## Calculated density of states near the Fermi level and maximum atomic spin moment of crystals that contain nickel

Each row holds one of 10 crystals that contain nickel. The columns give the density of states near the Fermi level and maximum atomic spin moment, calculated with PBE in VASP.

```
crystal,structure,DOS within 0.2 eV of the Fermi level (states/eV per atom),max. spin moment of an atom (μB)
MnNiPdGe,F-43m,0.581,3.664
Fe2Ni5Pt,Pmmm,0.817,2.967
Fe4Ni2Pt,R-3m,1.083,2.831
AlFeNi2,P4/mmm,0.805,2.771
Fe7Ni,P4/mmm,1.101,2.686
FeNi,Cccm,0.965,2.640
Ni3PdPt4,P4mm,1.463,0.776
TiAlNiAg,P4mm,0.801,0.530
CdNiAu3Se4,P-43m,0.716,0.511
GaNi3,Cu3Au type,0.917,0.275
```

MnNiPdGe has the largest maximum atomic spin moment, with 3.664 μB. GaNi3 has the smallest, with 0.275 μB. The maximum atomic spin moment varies without a clear pattern when the crystals are compared by density of states near the Fermi level.

Whether all of these crystals can be produced is not settled by these calculations. Some are known only as computed structures.